### Density of states near the Fermi level and work function computed for a set of films that contain rhodium

We calculated density of states near the Fermi level and work function for 10 films that contain rhodium. All values come from r2SCAN+rVV10 calculations carried out in VASP. Structural relaxation was carried out in advance with r2SCAN, and the values were calculated for those structures.

```
crystal        crystal structure    film  DOS within 0.2 eV of the Fermi level (states/eV per atom)  work function (eV)
RhW(100)                    Pmma  13.2 Å                                                      0.710                4.90
LiRh2As(110)             Heusler   8.3 Å                                                      0.516                4.12
RhPb2(101)                I4/mcm  11.0 Å                                                      0.590                4.10
BaRh2As2(101)             I4/mmm   3.8 Å                                                      1.083                4.37
Al2RhIr(110)              P4/mmm   8.4 Å                                                      0.407                5.09
NbRh(110)                 P4/mmm  10.0 Å                                                      0.935                4.45
Al2NiRh(110)              P4/mmm   8.3 Å                                                      0.436                4.90
RhRu(001)                   C2/m  16.5 Å                                                      1.216                5.09
RhPb(10-10)               P6/mmm  13.1 Å                                                      0.588                4.10
RhB(10-10)             NiAs type   5.8 Å                                                      0.198                4.48
```

The highest density of states near the Fermi level in the table belongs to RhRu(001) (1.216 states/eV per atom), the lowest to RhB(10-10) (0.198 states/eV per atom). Sorting the crystals by density of states near the Fermi level does not bring any clear order into their work functions.